Calculations were carried out with the unnamed plane-wave code at the r2SCAN level for 16 aluminium-doped crystals. The substitution energy, distance to the site's neighbours and density of states near the Fermi level obtained are listed below.

\begin{tabular}{lrrrrr}
\hline
crystal & crystal structure & defect & substitution energy (eV) & mean distance to neighbours (Å) & DOS within 0.4 eV of the Fermi level (states/eV per atom) \\
\hline
PtSi & Pnma & Al-doped, cell of 32 atoms & -1.072 & 2.6424 & 0.2 \\
CoNi2S4 & spinel & Al-doped, cell of 28 atoms & -0.921 & 2.2436 & 0.5 \\
PdPt3Si2Ge2 & Pm & Al-doped, cell of 32 atoms & -0.899 & 2.6562 & 0.2 \\
PtSn2 & fluorite & Al-doped, cell of 24 atoms & -0.759 & 2.6921 & 0.3 \\
CoNi2Si6 & Immm & Al-doped, cell of 36 atoms & -0.430 & 2.3814 & 0.1 \\
Si3Sn & R-3m & Al-doped, cell of 32 atoms & -0.133 & 2.4353 & 0.1 \\
Mo3Si5Ge & Fmm2 & Al-doped, cell of 27 atoms & 0.038 & 2.6559 & 0.2 \\
TaSn2 & I4/mcm & Al-doped, cell of 24 atoms & 0.044 & 3.3725 & 0.5 \\
Si5GeSnC & Cm & Al-doped, cell of 32 atoms & 0.107 & 2.4711 & 0.1 \\
ZrTi3Si8 & Amm2 & Al-doped, cell of 36 atoms & 0.234 & 2.6884 & 0.3 \\
Si5Sn & P-3m1 & Al-doped, cell of 36 atoms & 0.364 & 2.5306 & 0.1 \\
NbSiAs & P4/nmm & Al-doped, cell of 24 atoms & 0.887 & 2.8277 & 0.2 \\
Hf3Si2 & P4/mbm & Al-doped, cell of 30 atoms & 1.206 & 2.7737 & 0.6 \\
Co2B & I4/mcm & Al-doped, cell of 24 atoms & 1.621 & 2.2567 & 0.7 \\
Fe2B & I4/mcm & Al-doped, cell of 24 atoms & 1.823 & 2.3091 & 0.5 \\
VB2 & P6/mmm & Al-doped, cell of 24 atoms & 4.522 & 1.9364 & 0.4 \\
\hline
\end{tabular}

Within this table, the distance to the site's neighbours shows no recognisable trend with the substitution energy. The energies given are for neutral defects, with atoms taken from or given to the pure elements.